For 7 crystals with the bcc structure, bulk modulus, Young's modulus and mean nearest-neighbour distance were calculated with PBE in SIESTA, and the table gives the results.

```
crystal  bulk modulus (GPa)  Young's modulus (GPa)  mean nearest-neighbour distance (Å)
Mn                    251.8                 154.05                                2.426
Cr                    265.9                 328.62                                2.468
Mo                    267.0                 315.76                                2.741
Sc                     53.0                  32.09                                3.177
Tl                     25.1                  15.85                                3.468
Na                      9.6                  11.45                                3.620
Ba                     19.1                  35.90                                4.191
```

Bulk modulus and mean nearest-neighbour distance tend to move in opposite directions in this table. The tendency fails for Mo and Mn: bulk modulus 267.0 GPa against 251.8 GPa, mean nearest-neighbour distance 2.741 Å against 2.426 Å. The crystal with the higher bulk modulus, Mo, has the larger mean nearest-neighbour distance. Of all entries, Ba has the largest mean nearest-neighbour distance (4.191 Å) and Mn the smallest (2.426 Å).